This table gives calculated values of the formation energy, mean nearest-neighbour distance and band gap for 6 crystals that contain yttrium. The calculations used PBE and were carried out in CP2K.

```
crystal           formation energy (eV/atom)  mean nearest-neighbour distance (Å)  band gap (eV)
LaYRu4As4 (C2/m)                       -0.69                                2.601            0.0
LaYPt4Ge4 (P4mm)                       -0.89                                2.667            0.0
Y2ScInN4 (R3m)                         -1.23                                2.362            0.9
Y2Ga3N5 (I4/mmm)                       -0.63                                2.057            0.6
YAl3N4 (Pm)                            -1.32                                1.930            2.2
YCu2SiGe (I4mm)                        -0.53                                2.533            0.0
```

As a rule, though with some deviations, the crystals whose mean nearest-neighbour distance is larger are those whose band gap is smaller. Y2ScInN4 and Y2Ga3N5 do not follow the tendency. The mean nearest-neighbour distance is 2.362 Å for Y2ScInN4 and 2.057 Å for Y2Ga3N5, so larger for Y2ScInN4, while the band gap of Y2ScInN4 (0.9 eV) is larger than that of Y2Ga3N5 (0.6 eV). The 3 crystals that contain nitrogen have a mean band gap of 1.2 eV, while the remaining crystals have a mean of 0.0 eV.